Results for crystals of space group P-43m: minimum optical phonon frequency, elastic constant C11 and volume per atom

This table gives calculated values, not measured ones: the minimum optical phonon frequency, elastic constant C11 and volume per atom of 8 crystals of space group P-43m, obtained with r2SCAN in VASP 6.6.1.

```
crystal,min. optical phonon at Γ (cm⁻¹),C11 (GPa),volume per atom (Å³)
In4SbP3,57.5,87.84,27.929
Si5Sn3,74.5,116.96,25.211
Ga4SbAs3,75.5,107.86,24.223
Cu3AsSe4,69.7,91.00,21.468
Al4AsP3,126.8,132.90,21.050
Ga4PN3,166.1,235.45,13.406
Al4PN3,255.2,244.44,12.568
InB3N4,278.2,466.73,8.070
```

The elastic constant C11 ranges from 87.84 GPa for In4SbP3 to 466.73 GPa for InB3N4. Crystals with a higher minimum optical phonon frequency mostly have a higher elastic constant C11 as well. Counter to this tendency, the elastic constant C11 of Ga4SbAs3 (107.86 GPa) is lower than that of Si5Sn3 (116.96 GPa), even though the minimum optical phonon frequency of Ga4SbAs3 is higher (75.5 cm⁻¹ vs 74.5 cm⁻¹).